Table of substitution energy, distance to the site's neighbours and change in volume per atom for point defects in crystals that contain indium

The substitution energy, distance to the site's neighbours and change in volume per atom of 10 point defects in crystals that contain indium were calculated with r2SCAN+rVV10, using the unnamed plane-wave code, and are given in the table.

\begin{tabular}{lrrrrr}
\hline
crystal & crystal structure & defect & substitution energy (eV) & mean distance to neighbours (Å) & change in volume (\%) \\
\hline
InSe & P6\_3/mmc & V-doped, cell of 32 atoms & 3.771 & 2.757 & -3.93 \\
InP & zinc blende & Ru-doped, cell of 32 atoms & 1.885 & 2.275 & -1.89 \\
InAg6Sn & Pmm2 & Ge-doped, cell of 32 atoms & 0.417 & 2.989 & -0.80 \\
In4CuAg3Te8 & P-4 & Sb-doped, cell of 32 atoms & 1.062 & 2.697 & -0.32 \\
Ga2In2Se3S & P3m1 & Pb-doped, +1\% biaxial strain in the (0001) plane, cell of 32 atoms & 1.462 & 2.823 & 0.86 \\
Sc3Ga2InN6 & Cm & C-doped, cell of 24 atoms & 4.120 & 2.235 & 1.07 \\
In3AgP2Te2 & P-4m2 & Pb-doped, cell of 32 atoms & 1.302 & 2.850 & 1.29 \\
Ba2In2O5 & Ima2 & Pb-doped, cell of 36 atoms & 2.429 & 2.269 & 2.01 \\
In2SbAs & P-4m2 & Te-doped, cell of 32 atoms & 0.333 & 2.940 & 2.27 \\
InCuO2 & R-3m & Se-doped, cell of 28 atoms & 3.420 & 2.102 & 4.77 \\
\hline
\end{tabular}

A larger distance to the site's neighbours generally goes with a lower substitution energy here, though not in every case. One exception: the distance to the site's neighbours of V-doped InSe is larger than that of Ru-doped InP, 2.757 Å against 2.275 Å, yet its substitution energy, 3.771 eV, is higher than 1.885 eV.

The defect energies are for neutral defects, with atoms exchanged with the pure elements.